We calculated the outward shift of the neighbours and density of states near the Fermi level of 12 point defects in crystals that contain silicon. The method was PBE. The program was the unnamed code. The results are collected in the table below.

| crystal | crystal structure | defect | mean outward shift of neighbours (Å) | DOS within 0.4 eV of the Fermi level (states/eV per atom) |
|---|---|---|---|---|
| Pt4SiGe | Cmmm | Ge vacancy, cell of 23 atoms | -0.085 | 0.35 |
| BaSc4Si3 | P4/mmm | Sc vacancy, cell of 31 atoms | -0.064 | 0.81 |
| Ti2SiGe | C2/m | Ge vacancy, cell of 31 atoms | -0.058 | 0.68 |
| Pt8Si5Ge3 | Pm | Ge vacancy (next to 1 Ge, 6 Pt and 1 Si), cell of 31 atoms | -0.042 | 0.27 |
| Si2Ge5Sn | P3m1 | Si-on-Ge antisite (site 5 of 5), cell of 32 atoms | -0.037 | 0.08 |
| Si4Ge3Sn | P3m1 | Si vacancy (next to 4 Si), cell of 31 atoms | -0.029 | 0.15 |
| W2MoSi4Ge2 | Imm2 | W vacancy, cell of 26 atoms | -0.024 | 0.18 |
| TiSi | Cmmm | Si-on-Ti antisite, cell of 32 atoms | -0.014 | 0.62 |
| FeCoSi4 | R-3m | Fe-on-Co antisite, cell of 24 atoms | -0.001 | 0.63 |
| WMoSi2Ge2 | Amm2 | W-on-Mo antisite, cell of 36 atoms | 0.003 | 0.20 |
| TiVSi2 | Pmmm | Ti-on-V antisite, cell of 32 atoms | 0.035 | 0.69 |
| NiPdSi2 | Pmn2_1 | Si-on-Ni antisite, cell of 32 atoms | 0.072 | 0.35 |

Next, compare the density of states near the Fermi level with the outward shift of the neighbours. In this table, the two show no clear relation. Which crystal has the highest density of states near the Fermi level? The answer is the Sc vacancy in BaSc4Si3, with 0.81 states/eV per atom. The lowest density of states near the Fermi level is found for the Si-on-Ge antisite in Si2Ge5Sn, with 0.08 states/eV per atom.

Take the 7 crystals that contain germanium. Their density of states near the Fermi level averages 0.27 states/eV per atom. The other crystals average 0.62 states/eV per atom. The density of states near the Fermi level hardly differs between the Ge vacancy in Ti2SiGe (0.68 states/eV per atom) and the Ti-on-V antisite in TiVSi2 (0.69 states/eV per atom). The outward shift of the neighbours differs clearly: -0.058 Å for the Ge vacancy in Ti2SiGe, 0.035 Å for the Ti-on-V antisite in TiVSi2.